**Calculated density of states near the Fermi level and volume per atom of crystals of three elements**

Below you will find 13 crystals of three elements, together with their density of states near the Fermi level and volume per atom. These numbers were calculated using the unnamed plane-wave code and r2SCAN+rVV10.

| crystal | structure | DOS within 0.2 eV of the Fermi level (states/eV per atom) | volume per atom (Å³) |
|---|---|---|---|
| Ti2Se2C | I4/mmm | 0.39 | 19.44 |
| Al2CuIr | Heusler | 0.34 | 13.22 |
| PdRuO2 | R-3m | 0.76 | 11.33 |
| TiNiSi | P-62m | 0.58 | 12.86 |
| Al3Ni2Ag | P4/mmm | 0.31 | 13.08 |
| Ti2TaS6 | C2/m | 0.39 | 19.37 |
| V2AlN | P6_3/mmc | 0.62 | 11.41 |
| MoGeO2 | R-3m | 0.32 | 11.63 |
| TaWMo | I4mm | 0.38 | 16.27 |
| CoNi3Si4 | Pm | 0.26 | 11.72 |
| SrRhGe3 | I4mm | 0.34 | 19.89 |
| PtWSe4 | P2/m | 0.48 | 21.80 |
| WSnTe4 | P3m1 | 0.43 | 29.36 |

The highest density of states near the Fermi level in this table is that of PdRuO2, 0.76 states/eV per atom, while the lowest is that of CoNi3Si4, 0.26 states/eV per atom. There is no clear link between the density of states near the Fermi level and the volume per atom among these crystals.